## Computed work function and density of states near the Fermi level for a set of films with (0001) faces

Listed below are the work function and density of states near the Fermi level of 17 films with (0001) faces, as obtained from calculations at the PBEsol level with GPAW 26.7.0. The crystal structures used in these calculations had previously been relaxed with PBE.

| crystal | crystal structure | film | work function (eV) | DOS within 0.2 eV of the Fermi level (states/eV per atom) |
|---|---|---|---|---|
| Pd2Rh(0001) | – | 14 Å, Pd at the surface | 5.2 | 2.148 |
| Ti(0001) | hcp | 13.9 Å | 4.5 | 1.523 |
| Rh3Mo(0001) | P6_3/mmc | 8.7 Å | 5.2 | 1.305 |
| Ti2O3(0001) | R-3c | 9.3 Å | 3.2 | 1.044 |
| VSi2(0001) | P6_222 | 10.6 Å | 4.2 | 0.909 |
| CoCu2(0001) | P-3m1 | 19.0 Å | 5.0 | 0.871 |
| TaSi2(0001) | P6_222 | 11.0 Å | 4.3 | 0.735 |
| Ga3Ni2(0001) | P-3m1 | 4.9 Å | 4.7 | 0.558 |
| Mg7In2Au3(0001) | – | 13 Å, In at the surface | 4.2 | 0.515 |
| Mg7Au3Hg2(0001) | – | 13 Å, Hg at the surface | 4.3 | 0.432 |
| Mg7Ag2Au3(0001) | – | 13 Å, Ag at the surface | 4.1 | 0.411 |
| LiZn3(0001) | P6_3/mmc | 6.6 Å | 4.2 | 0.378 |
| ZnIr2Si2(0001) | P-3m1 | 16.5 Å | 5.1 | 0.354 |
| Mg3Au(0001) | – | 13 Å, Mg at the surface | 3.4 | 0.339 |
| In3Ag3Au2(0001) | – | 10 Å, In at the surface | 4.2 | 0.311 |
| Zn(0001) | hcp | 4.9 Å | 4.5 | 0.289 |
| AlCo2Si2(0001) | P-3m1 | 13.9 Å | 5.0 | 0.279 |

Within this set, the work function offers no reliable guide to the density of states near the Fermi level. Of the crystals in the table, 3 contain zinc. Their density of states near the Fermi level averages 0.340 states/eV per atom, against 0.813 states/eV per atom for the others. With a density of states near the Fermi level of 2.148 states/eV per atom, Pd2Rh(0001) stands at the top of the set. AlCo2Si2(0001) stands at the bottom, with 0.279 states/eV per atom.